**Ionisation energy, band gap and mean nearest-neighbour distance of films with (010) faces**

The table lists ionisation energy, band gap and mean nearest-neighbour distance for 17 films with (010) faces, all calculated with r2SCAN in VASP.

```
crystal          crystal structure    film  ionisation energy (eV)  band gap (eV)  mean nearest-neighbour distance (Å)
Ca2GeSn(010)                  Amm2   4.6 Å                    2.87            0.2                                2.891
In3SbP2(010)                  Imm2   6.4 Å                    4.73            0.3                                2.591
Si2GeC5(010)                    Cm   6.0 Å                    5.29            0.6                                1.628
Al2In2BP5(010)                  Cm   5.8 Å                    5.51            0.6                                2.220
TiSiO4(010)                   Cmmm  15.7 Å                    7.81            1.3                                1.815
In4AsP3(010)                    Cm   6.3 Å                    5.62            1.5                                2.540
B4PN3(010)                      Cm   6.8 Å                    5.87            1.6                                1.574
Cd5HgS6(010)                    Cm  12.6 Å                    6.10            1.6                                2.502
Sc3In2N5(010)                 Immm   4.5 Å                    4.03            1.8                                2.193
InI(010)                      Cmcm  12.4 Å                    4.87            1.9                                3.205
Al4SbAs3(010)                   Cm   4.1 Å                    5.78            2.1                                2.419
CaC2(010)                     C2/c   6.1 Å                    5.14            2.2                                1.664
MgCd2Te2Se(010)                 Cm   6.7 Å                    5.81            2.3                                2.645
Zn2BeTeS2(010)                Imm2   3.9 Å                    4.87            2.4                                2.217
HfO2(010)                   P2_1/c   5.2 Å                    4.01            2.4                                1.962
TiO2(010)                     Pbca  13.8 Å                    8.12            2.7                                1.874
Zn5Te4Se(010)                   Cm   4.2 Å                    5.69            2.9                                2.496
```

At the top of the range, Zn5Te4Se(010) reaches a band gap of 2.9 eV. At the bottom stands Ca2GeSn(010) with 0.2 eV. Here, knowing the band gap of a crystal says little about its ionisation energy. Taking the 3 crystals that contain tellurium as one group, their mean band gap is 2.5 eV, against 1.5 eV for the rest.